For 12 crystals that contain indium, the following table gives the bulk modulus, maximum zone-centre phonon frequency without LO shift, transverse speed of sound and shear modulus. These values come from calculations with r2SCAN, carried out in VASP.

```
crystal             bulk modulus (GPa)  max. phonon at Γ, no LO shift (cm⁻¹)  transverse speed of sound (km/s)  shear modulus (GPa)
InBiTe2 (R-3m)                   32.84                                 104.3                              1.79                 22.8
BaIn3 (Cu3Au type)               33.59                                 117.6                              1.85                 22.1
InPd (CsCl type)                132.99                                 141.0                              1.79                 33.6
CaIn3 (Cu3Au type)               42.41                                 184.0                              1.94                 23.3
GaIn2Sb2P (I-4m2)                54.06                                 288.0                              2.36                 29.6
In3SbAsP (Imm2)                  53.83                                 288.7                              2.26                 27.2
In2AsP (R3m)                     63.12                                 304.6                              2.48                 31.7
AlGaIn2Sb4 (P-4m2)               48.41                                 317.7                              2.28                 27.4
AlGaInSb3 (P3m1)                 50.40                                 318.5                              2.35                 28.2
AlIn2As3 (P3m1)                  63.09                                 357.7                              2.57                 33.2
Y2ScInN4 (P2/m)                 180.18                                 584.6                              4.29                112.5
InBSbN (P3m1)                    97.01                                 842.1                              2.82                 49.8
```

A general trend links the two properties, in that a higher bulk modulus usually comes with a higher shear modulus. A counterexample is provided by BaIn3, whose bulk modulus of 33.59 GPa is higher than the 32.84 GPa of InBiTe2, while its shear modulus (22.1 GPa) is nevertheless lower than the 22.8 GPa of InBiTe2. The bulk modulus ranges from 32.84 GPa for InBiTe2 up to 180.18 GPa for Y2ScInN4, so these two crystals mark the lowest and the highest bulk modulus in the table.